# Log entry: band gaps of crystals that contain phosphorus

Calculated values, optB88-vdW in VASP: band gaps for 9 crystals that contain phosphorus, one row per crystal. Before these runs, the structures were relaxed with r2SCAN. The mean atomic mass is not a result of the calculations. It follows from the formula.

| crystal | mean atomic mass (u) | band gap (eV) |
|---|---|---|
| Ga5AsP3N (R3m) | 53.0 | 0.000 |
| In5As3P2 (R3m) | 86.1 | 0.000 |
| In6Sb3As2P (Cm) | 102.9 | 0.000 |
| Ga3In2P5 (I-4m2) | 59.4 | 0.947 |
| GaIn2AsP2 (Cm) | 72.7 | 0.262 |
| In5As4P (I-4m2) | 90.5 | 0.000 |
| Zn2Sn2SbP3 (C2) | 72.9 | 0.218 |
| Al5As3P2 (R3m) | 42.2 | 1.467 |
| CuAu2PS4 (I-4) | 77.1 | 0.229 |

I see a tendency for the band gap to be smaller where the mean atomic mass is higher. CuAu2PS4 and Ga5AsP3N do not fit the trend: mean atomic mass 77.1 u against 53.0 u, yet band gap 0.229 eV against 0.000 eV, so the band gap of CuAu2PS4 is larger.